Let's look at 7 crystals of space group P3m1. We use MACE 0.3.16 with MACE-MPA-0 to calculate their elastic constant C12, elastic constant C13 and maximum zone-centre phonon frequency without LO shift, and the table sums them up.

```
crystal       C12 (GPa)  C13 (GPa)  max. phonon at Γ, no LO shift (cm⁻¹)
Ni2Ir5Si2Ge2        300     172.72                                 354.6
CoRh7Ru6            206     174.95                                 251.6
NiIr2SiGe2          168      66.04                                 308.8
Al5NiCuPt2           97      92.42                                 292.7
In2Cu2Ag2Au3         95      72.55                                 149.8
AlInBAs3             53      44.77                                 445.5
TiSnSe               27       7.01                                 234.1
```

When the elastic constant C13 goes up, the elastic constant C12 mostly goes up with it. Not every pair follows it. CoRh7Ru6 has an elastic constant C13 of 174.95 GPa and Ni2Ir5Si2Ge2 one of 172.72 GPa, but the elastic constant C12 of CoRh7Ru6 is 206 GPa, which is lower than the 300 GPa of Ni2Ir5Si2Ge2.